# Results for crystals of two elements: volume per atom, formation energy, density of states near the Fermi level and density

Calculated quantities: volume per atom, formation energy, density of states near the Fermi level and density. Set: 6 crystals of two elements. Method: LDA. Program: CP2K. LDA usually gives volumes slightly smaller than measured, and so densities slightly too high.

| crystal | structure | volume per atom (Å³) | formation energy (eV/atom) | DOS within 0.2 eV of the Fermi level (states/eV per atom) | density (g/cm³) |
|---|---|---|---|---|---|
| InNi2 | P6_3/mmc | 13.1 | −0.0428 | 0.7 | 9.8 |
| Ga3Ni2 | P-3m1 | 13.1 | −0.4513 | 0.3 | 8.2 |
| TiAl3 | C2/m | 15.7 | −0.1746 | 0.5 | 3.4 |
| ZrGe | Pnma | 17.9 | −0.9023 | 0.2 | 7.6 |
| AlP | P6_3/mmc | 19.0 | −0.3561 | 0.2 | 2.5 |
| Bi2Te | P4/nmm | 30.4 | 0.1096 | 0.6 | 9.9 |

The data show a tendency for a higher density to go with a higher density of states near the Fermi level. Compare Ga3Ni2 (density 8.2 g/cm³, density of states near the Fermi level 0.3 states/eV per atom) with TiAl3 (density 3.4 g/cm³, density of states near the Fermi level 0.5 states/eV per atom). Here the crystal with the higher density has the lower density of states near the Fermi level. Density ranges from 2.5 g/cm³ for AlP to 9.9 g/cm³ for Bi2Te.